Crystals that contain sulfur and their Poisson's ratio, longitudinal speed of sound, shear modulus and transverse speed of sound

Below are 9 crystals that contain sulfur. We calculated their Poisson's ratio, longitudinal speed of sound, shear modulus and transverse speed of sound with MACE-MPA-0, using MACE 0.3.16.

| crystal | Poisson's ratio | longitudinal speed of sound (km/s) | shear modulus (GPa) | transverse speed of sound (km/s) |
|---|---|---|---|---|
| VTl3Se3S (R3m) | 0.327 | 2.3 | 9 | 1.18 |
| Pb4TeSe2S (I4/mmm) | 0.294 | 3.0 | 20 | 1.63 |
| NaLi2Ga3Se3S3 (P31m) | 0.307 | 4.2 | 20 | 2.20 |
| GeS (R3m) | 0.306 | 4.2 | 20 | 2.21 |
| NaW2S4 (P2/m) | 0.190 | 3.6 | 32 | 2.22 |
| Ba4S3O (Pm-3m) | 0.254 | 4.2 | 26 | 2.42 |
| Al2CuAgS4 (I-4) | 0.348 | 5.2 | 23 | 2.50 |
| BaTiS3 (cubic perovskite) | 0.283 | 5.1 | 33 | 2.83 |
| FeNi3S8 (R-3) | 0.257 | 6.5 | 66 | 3.73 |

- Crystals with a higher shear modulus tend to have a higher transverse speed of sound as well.
- The trend is not strict. For NaW2S4 the shear modulus is 32 GPa, for Al2CuAgS4 it is 23 GPa. So NaW2S4 has the higher shear modulus. But the transverse speed of sound of NaW2S4 (2.22 km/s) is lower than that of Al2CuAgS4 (2.50 km/s).
- FeNi3S8 has the highest shear modulus in the table, with 66 GPa. VTl3Se3S has the lowest shear modulus, with 9 GPa.